Using AM05 in SIESTA 5.4.2, we obtain the minimum direct gap, effective electron mass and mean nearest-neighbour distance of 15 crystals of three elements. The table below lists the results.

```
crystal          structure  minimum direct gap (eV)  electron mass (mₑ)  mean nearest-neighbour distance (Å)
GeSn2N4             P2_1/m                     0.31               0.108                                 1.94
CsGeBr3   cubic perovskite                     0.50               0.102                                 3.00
Ga3In5S8                C2                     0.98               0.324                                 2.55
Mg3CdO4               P3m1                     1.23               0.302                                 2.02
Al2In3P5             I-4m2                     1.30               0.169                                 2.47
CdSb2O6              P-31m                     1.33               0.205                                 2.07
AgNbO3    cubic perovskite                     1.51               0.366                                 2.14
Be2TeS               P-4m2                     1.74               0.276                                 2.21
BaTiO3    cubic perovskite                     1.88               0.548                                 2.15
Rb2SnCl6             Fm-3m                     2.30               0.554                                 2.73
BaTiO3                Amm2                     2.56               0.711                                 2.07
CaTiO3                Amm2                     2.77               0.668                                 1.98
ZrHfO4                R-3m                     3.59               0.828                                 2.18
Li2CN2              I4/mmm                     3.94               0.931                                 1.59
NaSbF6               Fm-3m                     4.44               1.013                                 1.97
```

On the whole, the effective electron mass rises with the minimum direct gap, with some exceptions. An exception is CdSb2O6: its minimum direct gap of 1.33 eV is larger than that of Ga3In5S8 (0.98 eV), while its effective electron mass of 0.205 mₑ is smaller than that of Ga3In5S8 (0.324 mₑ).